Mean nearest-neighbour distance and formation energy of crystals that contain tantalum: calculated values

The table lists the calculated mean nearest-neighbour distance and formation energy of 7 crystals that contain tantalum, obtained at the r2SCAN level with VASP. The mean atomic mass in the table was not a result of the calculations. It followed directly from the chemical formula.

| crystal | structure | mean nearest-neighbour distance (Å) | formation energy (eV/atom) | mean atomic mass (u) |
|---|---|---|---|---|
| Sr2TaAlO6 | Fm-3m | 2.088 | -3.4109 | 48 |
| TaNbC2 | P-3m1 | 2.140 | -0.5820 | 74 |
| Ta2Nb2CN3 | Cm | 2.160 | -1.0375 | 75 |
| TiTaVWC2 | Pm | 2.098 | -0.5816 | 81 |
| ZrTaSi2 | Pmc2_1 | 2.535 | -0.6873 | 82 |
| Ta3Mo5 | Pmmm | 2.753 | -0.1220 | 128 |
| Ta2NbAl2W3 | C2 | 2.604 | -0.1416 | 133 |

The mean nearest-neighbour distance ranged from 2.088 Å for Sr2TaAlO6 to 2.753 Å for Ta3Mo5. Where the mean nearest-neighbour distance was larger, the mean atomic mass was usually higher too. The tendency did not hold for TaNbC2 and TiTaVWC2. Although TaNbC2 had the larger mean nearest-neighbour distance, 2.140 Å against 2.098 Å, its mean atomic mass was lower (74 u against 81 u).